The table lists the density of states near the Fermi level, maximum atomic spin moment and work function of 9 films that contain iron, calculated with AM05 in SIESTA. We take the crystal structures from an earlier relaxation with PBEsol.

| crystal | crystal structure | film | DOS within 0.2 eV of the Fermi level (states/eV per atom) | max. spin moment of an atom (μB) | work function (eV) |
|---|---|---|---|---|---|
| LaFeGe3(100) | I4mm | 6.5 Å | 0.8 | 2.172 | 3.719 |
| Fe2O3(0001) | R-3c | 6.6 Å | 0.8 | 3.504 | 3.878 |
| MnFeTe2(10-10) | P-3m1 | 14.1 Å | 0.8 | 3.646 | 4.476 |
| FeNi(110) | P4/mmm | 3.5 Å | 1.0 | 2.880 | 4.253 |
| Fe3Ni2(100) | C2/m | 11.3 Å | 1.0 | 2.611 | 4.282 |
| FeP(100) | Pnma | 10.2 Å | 0.8 | 1.143 | 4.763 |
| FePt(110) | P4/mmm | 5.7 Å | 1.0 | 3.228 | 4.846 |
| KFe2As2(101) | I4/mmm | 3.6 Å | 0.6 | 2.177 | 3.997 |
| FeNi3(111) | – | 8 Å, Ni at the surface | 0.8 | 2.944 | 4.786 |

The table reveals no clear link between the maximum atomic spin moment and the work function.